Below are 8 point defects in crystals that contain tin with their density of states near the Fermi level, distance to the site's neighbours and change in volume per atom, calculated with LDA using the unnamed code.

| crystal | crystal structure | defect | DOS within 0.4 eV of the Fermi level (states/eV per atom) | mean distance to neighbours (Å) | change in volume (%) |
|---|---|---|---|---|---|
| SiSn | Cm | B-doped, cell of 32 atoms | 0.1 | 2.2444 | -2.8 |
| Si5Sn | P-3m1 | 2.5% P | 0.1 | 2.3657 | -0.2 |
| SiGe2Sn | P3m1 | 5.56% As, +2% biaxial strain in the (0001) plane | 0.2 | 2.5978 | 0.0 |
| GeSn3 | P2/m | 4.17% Ga | 0.2 | 2.5658 | -1.6 |
| GeSn | zinc blende | 12.5% In | 0.2 | 2.5850 | -0.3 |
| Si6SnC | P-42m | Sb-doped, cell of 32 atoms | 0.2 | 2.3660 | 2.2 |
| Cu3Ag3Sn2 | Pmm2 | 16.7% Cd, −0.75% biaxial strain in the (100) plane | 0.2 | 2.8662 | 0.9 |
| PtSn2 | fluorite | Sb-doped, cell of 24 atoms | 0.4 | 2.7952 | 0.3 |

As a rule, a higher density of states near the Fermi level comes with a larger distance to the site's neighbours here, with some exceptions. The tendency does not hold for Sb-doped PtSn2 and Cu3Ag3Sn2 with 16.7% Cd. With 0.4 states/eV per atom, Sb-doped PtSn2 has a higher density of states near the Fermi level than Cu3Ag3Sn2 with 16.7% Cd (0.2 states/eV per atom), while its distance to the site's neighbours, 2.7952 Å, is smaller than that of Cu3Ag3Sn2 with 16.7% Cd (2.8662 Å).

Of all entries, Cu3Ag3Sn2 with 16.7% Cd has the largest distance to the site's neighbours (2.8662 Å) and B-doped SiSn the smallest distance to the site's neighbours (2.2444 Å). In the table, 4 crystals contain silicon. Their mean distance to the site's neighbours is 2.3935 Å, compared with 2.7031 Å for the rest.